### Table of density of states near the Fermi level and work function for films that contain silicon

Each of the 6 films that contain silicon in the table has its density of states near the Fermi level and work function listed, as calculated with vdW-DF-cx in VASP 6.6.1. These calculations start from structures that had already been relaxed with PBE.

| crystal | crystal structure | film | DOS within 0.2 eV of the Fermi level (states/eV per atom) | work function (eV) |
|---|---|---|---|---|
| TiSi(010) | Cmmm | 6.3 Å | 0.75 | 3.7 |
| TaW2MoSi8(100) | – | 9 Å, Ta at the surface | 0.53 | 4.3 |
| Fe3Si2Pb(10-10) | – | 7 Å, Pb at the surface | 1.04 | 4.4 |
| WMoSi4(100) | – | 9 Å, Mo at the surface | 0.48 | 4.5 |
| Ni2SiGe(100) | Pmn2_1 | 10.2 Å | 0.39 | 4.8 |
| CoNi3Si4(001) | P2_1/m | 7.7 Å | 0.46 | 5.2 |

The work function and the density of states near the Fermi level tend to move in opposite directions: a larger work function usually comes with a lower density of states near the Fermi level. Compare Fe3Si2Pb(10-10) with TiSi(010). With 4.4 eV, Fe3Si2Pb(10-10) has a larger work function than TiSi(010) (3.7 eV), and still its density of states near the Fermi level of 1.04 states/eV per atom is higher than that of TiSi(010), which is 0.75 states/eV per atom.